Crystals of four elements: formation energy, mean nearest-neighbour distance and density

Calculations with r2SCAN, run in VASP, supply the formation energy, mean nearest-neighbour distance and density of the 12 crystals of four elements in the table. The calculations play no part in the mean atomic mass, which the formula already gives.

| crystal | formation energy (eV/atom) | mean nearest-neighbour distance (Å) | density (g/cm³) | mean atomic mass (u) |
|---|---|---|---|---|
| YInAsN (P3m1) | −0.95 | 2.32 | 5.331 | 73.16 |
| CaZnHgS3 (P3m1) | −1.02 | 2.47 | 4.393 | 67.04 |
| Ga3In4Sb4As3 (Cm) | −0.29 | 2.60 | 5.549 | 98.59 |
| CaHfSb2S2 (P4mm) | −1.13 | 2.69 | 6.271 | 87.70 |
| Ca2ScVO6 (P4/mmm) | −3.09 | 2.05 | 3.783 | 27.20 |
| NbVIr2O8 (Cmm2) | −1.91 | 1.93 | 8.409 | 54.69 |
| TaZn2SbAs4 (Pmm2) | −0.05 | 2.49 | 6.026 | 91.64 |
| Ti2NbSiC2 (P-6m2) | −0.87 | 2.24 | 5.407 | 40.12 |
| Al3GaSb3As (R3m) | −0.31 | 2.57 | 4.434 | 73.86 |
| Zn2BeSeS2 (P3m1) | −0.94 | 2.24 | 4.147 | 47.14 |
| Hf2WSiO8 (Pm) | −3.00 | 1.92 | 8.794 | 58.07 |
| LaNb2AlO8 (Cm) | −3.09 | 1.91 | 4.587 | 39.97 |

Of all entries, CaHfSb2S2 shows the largest mean nearest-neighbour distance (2.69 Å), while LaNb2AlO8 shows the smallest (1.91 Å). As a rule, the crystals with the higher mean atomic mass also show the larger mean nearest-neighbour distance. Hf2WSiO8 and Ti2NbSiC2 run against this trend: Hf2WSiO8 has the higher mean atomic mass (58.07 u against 40.12 u), yet its mean nearest-neighbour distance is smaller, 1.92 Å against 2.24 Å. The calculations say nothing about whether each of these crystals can be made, and some remain purely on paper.